Crystals of space group Cm: calculated mean nearest-neighbour distance and density

Using the unnamed code, we computed the mean nearest-neighbour distance and density of 16 crystals of space group Cm at the PBEsol level. The results are listed in the table. Unlike the other columns, the mean atomic mass does not result from the calculations and is obtained from the formula alone.

```
crystal,mean atomic mass (u),mean nearest-neighbour distance (Å),density (g/cm³)
GeSn5,111,2.728,5.62
SrCaLiPt,82,2.780,4.70
Al2Cd3SnO8,46,1.980,6.18
Si9GeC2,29,2.071,2.95
GeSnPb3,163,2.810,7.48
GdAl2GaO6,38,1.860,5.55
TaCo3Cu2,81,2.440,11.38
Sn3Pb3SeS5,101,2.840,6.68
LuScGa2O6,46,1.952,6.44
Ge2BiSbTeSe4,102,2.674,6.28
Ge2SnPbAs2P2,85,2.556,6.66
Ga2CuAgTe3Se,97,2.487,5.97
AlGaIn2As2P2,67,2.437,4.65
TiNbO4,34,1.904,4.53
Ge2BiSb3Te8,124,2.828,6.47
Ti3CrCN3,31,2.052,5.65
```

Of all entries, the mean nearest-neighbour distance is largest for Sn3Pb3SeS5, at 2.840 Å, and smallest for GdAl2GaO6, at 1.860 Å. In general, the mean nearest-neighbour distance increases with the mean atomic mass, so that a higher mean atomic mass mostly goes along with a larger mean nearest-neighbour distance. Comparing GdAl2GaO6 and Si9GeC2 shows a deviation from this behaviour, since GdAl2GaO6 combines a higher mean atomic mass (38 u against 29 u) with a mean nearest-neighbour distance that is smaller (1.860 Å against 2.071 Å).